Calculated density and density of states near the Fermi level for crystals that contain germanium

Below you'll find the density and density of states near the Fermi level of 9 crystals that contain germanium. Everything was calculated in CP2K 2026.2 at the optB88-vdW level.

```
crystal       structure  density (g/cm³)  DOS within 0.2 eV of the Fermi level (states/eV per atom)
PdPtSiGe         P2_1/m            10.16                                                       0.29
TaWSi3Ge             Cm             9.68                                                       0.25
PdRuGe2          Pmc2_1             9.03                                                       0.20
PdGe        zinc blende             6.53                                                       0.49
TiNbSi2Ge2           C2             5.98                                                       0.35
SrZn2Ge2         I4/mmm             5.60                                                       0.25
Si3GeSn2C4          R3m             4.83                                                       0.18
Si2GeSnC2            Cm             4.80                                                       0.07
Ge3Se2S4          P-3m1             4.32                                                       0.16
```

The highest density in the table belongs to PdPtSiGe, at 10.16 g/cm³, and the lowest to Ge3Se2S4, at 4.32 g/cm³. In most cases, a crystal with a higher density of states near the Fermi level also has a higher density. TiNbSi2Ge2 and TaWSi3Ge don't follow the trend. The density of states near the Fermi level of TiNbSi2Ge2 is 0.35 states/eV per atom, that of TaWSi3Ge 0.25 states/eV per atom, yet TiNbSi2Ge2 has the lower density: 5.98 g/cm³ against 9.68 g/cm³. Of the crystals listed, 3 contain palladium. Their density averages 8.57 g/cm³, against 5.87 g/cm³ for the remaining ones.